Here are 8 crystals with the zinc-blende structure. For each one we give the Fermi velocity and lattice parameter a, calculated with MS2 in GPAW.

```
crystal,mean Fermi velocity (×10⁵ m/s),a (Å)
AgSe,5.17,5.8722
GePb,8.16,6.2923
LiO,1.62,4.4245
PdTe,7.70,5.9350
NbGe,3.35,5.7936
TaC,7.15,4.8014
AgS,4.75,5.6557
AgTe,6.15,6.1895
```

Crystals with a higher Fermi velocity tend to have a larger lattice parameter a as well. Take TaC and AgSe. The Fermi velocity of TaC is higher, 7.15 ×10⁵ m/s against 5.17 ×10⁵ m/s. But its lattice parameter a is smaller, 4.8014 Å against 5.8722 Å. The lattice parameter a spans a range from 4.4245 Å for LiO to 6.2923 Å for GePb. Going down a group gives the series AgS 5.6557 Å, AgSe 5.8722 Å, AgTe 6.1895 Å. The lattice parameter a rises from each member to the next.